Below are density, formation energy and mean nearest-neighbour distance for 11 crystals of three elements. All numbers come from our own MACE-MPA-0 calculations in MACE.

| crystal | structure | density (g/cm³) | formation energy (eV/atom) | mean nearest-neighbour distance (Å) |
|---|---|---|---|---|
| LaTiO3 | R-3c | 6.2 | −3.38 | 2.106 |
| SnPbO3 | C2/m | 8.2 | −1.55 | 2.161 |
| Ni4P3S5 | R3 | 4.6 | −0.34 | 2.193 |
| Ni2AuSn | Pm-3m | 12.1 | −0.06 | 2.657 |
| TiSiO4 | P2_1 | 1.9 | −3.04 | 1.657 |
| SrPbO3 | Cmcm | 7.6 | −1.87 | 2.275 |
| NbMnB4 | Pmmm | 6.1 | −0.49 | 1.938 |
| CoWMo2 | C2/m | 12.3 | 0.18 | 2.606 |
| Li2GaRh | F-43m | 5.7 | −0.49 | 2.601 |
| YCo4Ni | P-6m2 | 7.7 | −0.14 | 2.504 |
| ZrHf2O6 | P-3m1 | 9.1 | −3.59 | 2.193 |

Ni2AuSn has the largest mean nearest-neighbour distance in the table, at 2.657 Å, and TiSiO4 the smallest, at 1.657 Å. The table shows the mean nearest-neighbour distance mostly following the formation energy: higher formation energy, larger mean nearest-neighbour distance. Not every pair follows the pattern. For NbMnB4 and ZrHf2O6, the formation energies are −0.49 eV/atom and −3.59 eV/atom, so NbMnB4 has the higher formation energy, yet the mean nearest-neighbour distances are 1.938 Å and 2.193 Å, and the mean nearest-neighbour distance of NbMnB4 is the smaller one.